**Films that contain nitrogen and their calculated electron affinity and band gap**

Calculated values of electron affinity and band gap are given below for 7 films that contain nitrogen. All were obtained with r2SCAN+D3(BJ) using VASP 6.6.1. Prior to these calculations, all structures were relaxed using PBE.

```
crystal	crystal structure	film	electron affinity (eV)	band gap (eV)
Ga3InN4(10-10)	–	11 Å, In at the surface	4.268	0.629
In2PN(11-20)	P3m1	7.8 Å	4.606	0.842
Zn3Si2GeN6(10-10)	P31m	9.4 Å	4.285	1.012
Ge3N4(0001)	P6_3/m	7.8 Å	5.154	1.031
GaN(10-10)	wurtzite	11.2 Å	4.093	1.812
Si3N4(0001)	P6_3/m	7.3 Å	3.710	2.291
Al2GaAs2N(100)	Imm2	3.8 Å	3.357	2.564
```

Of all entries, the electron affinity is largest for Ge3N4(0001) (5.154 eV) and smallest for Al2GaAs2N(100) (3.357 eV). The band gap is mostly smaller where the electron affinity is larger. An exception is formed by Ge3N4(0001) and Ga3InN4(10-10): the electron affinity of Ge3N4(0001) (5.154 eV) is larger than that of Ga3InN4(10-10) (4.268 eV), yet its band gap (1.031 eV) is larger than that of Ga3InN4(10-10) (0.629 eV).